Calculated values of formation energies for 7 crystals that contain niobium follow. Method: PBE. Program: Quantum ESPRESSO. Mean atomic mass is taken from the formula, not from the calculations.

| crystal | structure | mean atomic mass (u) | formation energy (eV/atom) |
|---|---|---|---|
| ScNbB2 | Pmn2_1 | 39.9 | −0.62 |
| Sc2TaNbO8 | C2 | 41.0 | −3.09 |
| NbV2IrO8 | C2/m | 42.9 | −2.05 |
| NbW4Si9Ge | I4mm | 76.9 | −0.32 |
| Ta2NbAlCo8 | C2/m | 79.4 | −0.26 |
| Cs3NbAl2Ge3 | P-62m | 84.8 | 0.17 |
| LuHfNbAl | Pmm2 | 118.3 | −0.03 |

Cs3NbAl2Ge3 has the highest formation energy in the table (0.17 eV/atom), and Sc2TaNbO8 has the lowest formation energy (−3.09 eV/atom). A higher mean atomic mass mostly goes with a higher formation energy in this table.

Sc2TaNbO8 runs against this: its mean atomic mass is higher than that of ScNbB2 (41.0 u against 39.9 u), yet its formation energy is lower (−3.09 eV/atom against −0.62 eV/atom). Of the listed crystals, 3 contain aluminium. Their mean formation energy is −0.04 eV/atom, against −1.52 eV/atom for the remainder.